## Properties of crystals of space group C2/m that contain nitrogen: formation energy, volume per atom and density

This table gives calculated formation energy, volume per atom and density for 12 crystals of space group C2/m that contain nitrogen. The calculations used PET-MAD-S 1.6 and were run in UPET. The chemical formula fixes the mean atomic mass, so this quantity requires no calculation.

| crystal | formation energy (eV/atom) | volume per atom (Å³) | mean atomic mass (u) | density (g/cm³) |
|---|---|---|---|---|
| WMo3N4 | -0.47 | 10.0 | 65.96 | 10.96 |
| HfMo3N4 | -0.81 | 10.5 | 65.30 | 10.33 |
| HfGeN2 | -0.91 | 13.3 | 69.78 | 8.69 |
| Sc3In2N5 | -1.30 | 11.8 | 43.45 | 6.11 |
| Sc3Ga2N5 | -1.37 | 10.6 | 34.43 | 5.37 |
| Zr4Ta3N7 | -1.54 | 11.5 | 71.84 | 10.37 |
| Sc3Al2N5 | -1.83 | 10.2 | 25.89 | 4.23 |
| Zr8CN7 | -1.89 | 12.3 | 52.49 | 7.10 |
| Y2Sc3AlN6 | -1.90 | 12.0 | 35.31 | 4.90 |
| YSc4AlN6 | -1.95 | 11.4 | 31.65 | 4.60 |
| ZrTi5N6 | -1.96 | 10.0 | 34.55 | 5.72 |
| Sc3AlN4 | -1.97 | 10.6 | 27.23 | 4.28 |

As a rule, though with some exceptions, the formation energy is higher for crystals whose density is higher. Compared with Sc3Al2N5, ZrTi5N6 has a higher density (5.72 g/cm³ versus 4.23 g/cm³) but a lower formation energy (-1.96 eV/atom versus -1.83 eV/atom), contrary to the general pattern. A mean formation energy of -1.91 eV/atom is found for the 4 crystals that contain aluminium, against -1.28 eV/atom for all others in the table.